## Properties of crystals that contain zinc: density and band gap

This table gives calculated density and band gap for 9 crystals that contain zinc. The calculations used r2SCAN and were run in VASP 6.6.1. No calculation is involved in the mean atomic mass, which is obtained from the formula of each crystal. Whether every one of these crystals can actually be made is not settled by such calculations. Some are known only on paper.

```
crystal,structure,density (g/cm³),mean atomic mass (u),band gap (eV)
K4ZnHgCl8,Pm,2.80,50,3.5
MgZn2CdS4,Amm2,3.79,49,2.4
Mg3Zn3Cd2O8,Cm,5.00,39,1.0
MgZn4O5,Imm2,5.13,37,1.6
ZnSnSb2,I-42d,5.62,107,0.2
Zn2Cd3Te5,Imm2,5.67,111,1.3
ZnCd2Hg3Te3Se3,Cm,6.71,126,0.0
Zr3TiZn8,R3m,7.27,70,0.0
ZnPd,P4/mmm,10.20,86,0.0
```

There is a general tendency for the band gap to be smaller when the density is higher. Against this tendency, the band gap of MgZn4O5 is larger than that of Mg3Zn3Cd2O8, 1.6 eV as opposed to 1.0 eV, even though MgZn4O5 has the higher density of the two (5.13 g/cm³ as opposed to 5.00 g/cm³).